Calculated elastic constant C33, minimum optical phonon frequency and longitudinal speed of sound of crystals of space group R3m

Using UPET 0.3.1 at the PET-OMAD-S level, we calculated the elastic constant C33, minimum optical phonon frequency and longitudinal speed of sound of 13 crystals of space group R3m. The table summarizes the results.

```
crystal     C33 (GPa)  min. optical phonon at Γ (cm⁻¹)  longitudinal speed of sound (km/s)
Zn7CdTe8         87.7                               20                               3.635
Si5Ge3Sn2       121.3                               31                               5.000
AlIn4AsP4       122.2                               35                               4.793
Ge4SnTe2S3       45.1                               35                               3.484
Ga7As3N4        223.8                               39                               5.222
Ga3InSb3N        93.6                               47                               3.893
BeHgS2          161.0                               64                               4.291
YSc4In2N7       353.8                               68                               7.569
AgSbTeSe         70.0                               75                               3.483
ZrSiGeC         162.4                               75                               5.448
Be3CdSe3S       131.5                               81                               5.116
AlB3As2P2       287.3                               87                               7.610
NaScTeS          69.0                              119                               4.414
```

At the extremes of elastic constant C33 lie YSc4In2N7, with 353.8 GPa, and Ge4SnTe2S3, with 45.1 GPa. A higher longitudinal speed of sound mostly goes with a higher elastic constant C33. Compared with BeHgS2, Si5Ge3Sn2 has a higher longitudinal speed of sound, 5.000 km/s against 4.291 km/s, and nevertheless a lower elastic constant C33, 121.3 GPa against 161.0 GPa. The mean elastic constant C33 is 68.0 GPa among the 4 crystals that contain tellurium and 184.1 GPa among the others.

Some of the crystals considered here are hypothetical, and calculations of this type cannot show whether they can be prepared.